For 9 crystals that contain indium, the mean nearest-neighbour distance and effective hole mass were calculated with PBE in SIESTA 5.4.2. The results follow.

| crystal | mean nearest-neighbour distance (Å) | hole mass (mₑ) |
|---|---|---|
| GaInO3 (R3c) | 2.01 | 1.55 |
| Sc2GaInO6 (R3) | 2.04 | 2.13 |
| ScInO3 (R3c) | 2.10 | 1.69 |
| La2ScInO6 (P2_1/c) | 2.18 | 1.28 |
| Sc5InN6 (C2/m) | 2.24 | 0.50 |
| ScInN2 (C2) | 2.27 | 0.74 |
| AlIn2P3 (P3m1) | 2.48 | 0.21 |
| Al4In3As6P (Cm) | 2.50 | 0.15 |
| Cs2AlInBr2Cl4 (I4/mmm) | 2.76 | 0.84 |

The largest mean nearest-neighbour distance in the table belongs to Cs2AlInBr2Cl4 (2.76 Å), the smallest to GaInO3 (2.01 Å). A larger effective hole mass generally goes with a smaller mean nearest-neighbour distance. An exception is Cs2AlInBr2Cl4. With a larger effective hole mass than Sc5InN6 (0.84 mₑ and 0.50 mₑ), it has the larger mean nearest-neighbour distance (2.76 Å and 2.24 Å).